## Distance to the site's neighbours and density of states near the Fermi level of point defects in crystals that contain silicon

I ran PBEsol calculations in VASP 6.6.1 for 11 point defects in crystals that contain silicon, and the table collects their distance to the site's neighbours and density of states near the Fermi level.

```
crystal     crystal structure                                                             defect  mean distance to neighbours (Å)  DOS within 0.4 eV of the Fermi level (states/eV per atom)
Si2GeC                 Pmn2_1                                                           12.5% In                           2.2191                                                        0.1
ZrHfCo4Si4             P4/mmm                                                           12.5% Ge                           2.2887                                                        0.6
PdPtSi                  I-4m2                                         Au-doped, cell of 24 atoms                           2.5106                                                        0.4
CoNi3Si8                 Pmmm                                                           6.25% As                           2.5913                                                        0.2
SiGeSn2                   R3m                                                             25% Sb                           2.6212                                                        0.3
Ni2Si                    Pnma                                                           6.25% Au                           2.6290                                                        0.4
Ti3VSi4                  Pmmm                                                           8.33% Mn                           2.6717                                                        0.7
TiSi2                    Cmcm                                                           12.5% Ga                           2.7516                                                        0.3
LaAu2Si2               I4/mmm  Sb-doped, −1% biaxial strain in the (001) plane, cell of 25 atoms                           2.7572                                                        0.3
ZrTiSi4                  F222                                                           4.17% As                           2.9162                                                        0.3
Mg14SiSb                P-6m2                                                           2.38% Li                           3.1259                                                        0.4
```

I looked for a link between distance to the site's neighbours and density of states near the Fermi level here and did not find a clear one.